Crystals of two elements: minimum direct gaps

Using FLEUR with WC, we computed the minimum direct gaps of 9 crystals of two elements. The table summarizes the results. Before these calculations, the crystal structures were relaxed with HSE06. The mean atomic mass column is taken from the formulas rather than computed.

```
crystal,structure,minimum direct gap (eV),mean atomic mass (u)
ZrO2,Pbcn,4.27,41.07
AlN,wurtzite,4.18,20.49
CaBr2,fluorite,3.79,66.63
ZrO2,fluorite,3.75,41.07
NaO,P4_2/mnm,2.31,19.49
BaO2,I4/mmm,2.09,56.44
SnS2,Fd-3m,1.26,60.94
SnS,Pnma,1.11,75.38
ZnO,wurtzite,0.70,40.69
```

In this set, the minimum direct gap is largest for ZrO2 (Pbcn) (4.27 eV) and smallest for ZnO (0.70 eV). Comparing mean atomic mass with minimum direct gap across the table reveals no clear pattern.